# Results for crystals of four elements: volume per atom and Young's modulus

For 18 crystals of four elements, we calculated the volume per atom and Young's modulus with PET-OMat-S, using UPET 0.3.1. The results are collected in the following table.

```
crystal      structure  volume per atom (Å³)  Young's modulus (GPa)
Sc2AlGa3N6        P2/m                  10.2                  275.3
Hf2TiSiO8        I-4m2                  11.7                  204.8
TiV3Al2C2         P3m1                  12.5                  279.9
NbAlPb2O6       P4/mmm                  12.7                  239.6
Fe2Ni3Pd2Ru       Pmm2                  12.7                  209.6
ZnFeRuGe        I4/mmm                  13.3                  116.5
HfMn3Fe3Ge6         P2                  14.0                  204.4
ZrNb3Mo2C3        P3m1                  14.1                  212.8
NbV3Si3Ge           Pm                  14.4                  168.5
CoPd4PtGe3          Pm                  14.9                   81.9
Fe3NiSbAs7          Pm                  16.2                  185.6
ZnBe2CdSe4          Cm                  21.6                   80.8
In8CoCuPd2      I4/mmm                  21.6                   62.9
Sr2Cu2SiGe        Pmm2                  23.3                   62.5
Y2MoGeS8         I-4m2                  25.3                   53.8
Al2In3As3P2        R3m                  25.8                   79.6
Mg3CdTe3Se      P4/mmm                  26.0                   76.5
Rb2HfCdTe4       P-6m2                  42.7                   10.4
```

The highest Young's modulus in the table belongs to TiV3Al2C2, with 279.9 GPa, and the lowest to Rb2HfCdTe4, with 10.4 GPa. The Young's modulus and the volume per atom tend to move in opposite directions: where the Young's modulus is higher, the volume per atom is usually smaller. NbAlPb2O6 and Hf2TiSiO8 go against this tendency. With a Young's modulus of 239.6 GPa, NbAlPb2O6 is above Hf2TiSiO8 (204.8 GPa), while the volume per atom of NbAlPb2O6, 12.7 Å³, is larger than that of Hf2TiSiO8, 11.7 Å³. ZrNb3Mo2C3 and ZnFeRuGe form a further exception: ZrNb3Mo2C3 has the higher Young's modulus of the two (212.8 GPa against 116.5 GPa), but its volume per atom is larger than that of ZnFeRuGe (14.1 Å³ against 13.3 Å³). The mean Young's modulus is 55.9 GPa for the 3 crystals that contain cadmium and 162.5 GPa for all others.